Minimum optical phonon frequency, longitudinal speed of sound and elastic constant C13 of crystals of space group P-4m2

The table below holds 14 crystals of space group P-4m2. Its columns give the minimum optical phonon frequency, longitudinal speed of sound and elastic constant C13. The values come from calculations with MACE-MPA-0 in MACE.

```
crystal,min. optical phonon at Γ (cm⁻¹),longitudinal speed of sound (km/s),C13 (GPa)
GaIn3Pt2,63,3.325,71.0
Ga3CuP2S2,65,5.339,58.3
AlIn2AuSb4,34,3.256,39.4
Mg2Co3Cu3C2,65,6.068,99.9
Ti2MnAl2FePd2,92,5.506,107.6
Mg2SeS,102,5.415,45.4
ZrSnC2,94,4.709,92.2
WSiC2,195,5.872,156.9
Ga3CuP2Se2,55,4.857,53.0
AlInSbP,54,4.573,46.7
Ga3CuP2Te2,49,4.430,49.1
Mg2Co3Pd3C2,24,5.256,96.5
NbIr2Mo5,57,5.137,144.4
NbSi3C4,133,8.197,129.8
```

The range of the longitudinal speed of sound runs from 3.256 km/s for AlIn2AuSb4 to 8.197 km/s for NbSi3C4. Crystals with a higher longitudinal speed of sound mostly have a higher minimum optical phonon frequency as well. This is a tendency, not a strict rule. Compare Mg2Co3Pd3C2 with GaIn3Pt2. The longitudinal speed of sound of Mg2Co3Pd3C2 is higher, 5.256 km/s against 3.325 km/s. But the minimum optical phonon frequency of Mg2Co3Pd3C2 is lower, 24 cm⁻¹ against 63 cm⁻¹. Down one group, in the series Ga3CuP2S2 5.339 km/s, Ga3CuP2Se2 4.857 km/s, Ga3CuP2Te2 4.430 km/s, the longitudinal speed of sound decreases steadily.